### Mean nearest-neighbour distance and band gap calculated for crystals that contain calcium

Calculations with PBE in Quantum ESPRESSO provided the mean nearest-neighbour distance and band gap of the 9 crystals that contain calcium listed here.

| crystal | mean nearest-neighbour distance (Å) | band gap (eV) |
|---|---|---|
| CaLa (P4/mmm) | 3.711 | 0.00 |
| CaCdSn2 (P4/mmm) | 3.297 | 0.00 |
| Ca5Ge3H (I4/mcm) | 2.576 | 0.00 |
| CaCu2Si2 (I4/mmm) | 2.534 | 0.00 |
| CaCo2Ge2 (I4/mmm) | 2.489 | 0.00 |
| Ca2Cu6P5 (I4/mmm) | 2.448 | 0.00 |
| CaMgO2 (P4/mmm) | 2.293 | 3.16 |
| Ba2CaTi3O9 (P4/mmm) | 2.136 | 1.78 |
| SrCaTi2O6 (P4/mmm) | 2.109 | 1.86 |

- The band gap and the mean nearest-neighbour distance tend to run in opposite directions: a larger band gap usually comes with a smaller mean nearest-neighbour distance.
- CaMgO2 and Ba2CaTi3O9 run against this tendency. The band gap is 3.16 eV for CaMgO2 and 1.78 eV for Ba2CaTi3O9, but the mean nearest-neighbour distance of CaMgO2, 2.293 Å, is larger than that of Ba2CaTi3O9, 2.136 Å.
- CaLa shows the largest mean nearest-neighbour distance in the table, 3.711 Å, while SrCaTi2O6 shows the smallest, 2.109 Å.

The band gaps obtained with PBE are typically smaller than those measured.